Mean nearest-neighbour distance and density of crystals that contain antimony from calculation

For 16 crystals that contain antimony, the mean nearest-neighbour distance and density given below were calculated with PBEsol using GPAW.

\begin{tabular}{lrrr}
\hline
crystal & structure & mean nearest-neighbour distance (Å) & density (g/cm³) \\
\hline
Al3BSbAs3 & Ima2 & 2.2918 & 4.2 \\
In4SbAs3 & I-42m & 2.6541 & 5.7 \\
Cs2CuSbBr6 & P4/mmm & 2.8666 & 4.8 \\
CdAgSb & half-Heusler & 2.8314 & 8.1 \\
B2SbAs & Cm & 2.1165 & 5.8 \\
GeBiSbS4 & I-4m2 & 2.7031 & 5.5 \\
Ga4In2SbAs5 & P3m1 & 2.5232 & 5.4 \\
KAg2SbTe4 & I-42m & 2.8355 & 5.3 \\
V3Sb & Pm-3n & 2.5111 & 7.9 \\
In2SbAs & I-42d & 2.6862 & 5.7 \\
Cs3Sb & Fm-3m & 3.9120 & 4.7 \\
Ga5In2Sb5As2 & Cm & 2.5866 & 5.6 \\
CuAuBiSb & P3m1 & 2.6987 & 11.2 \\
Ga2InSb3 & P3m1 & 2.6713 & 5.6 \\
In3Bi2Sb & P3m1 & 2.8569 & 6.7 \\
Sb2Se5 & Fdd2 & 2.4637 & 5.1 \\
\hline
\end{tabular}

The density and the mean nearest-neighbour distance vary here without a clear connection.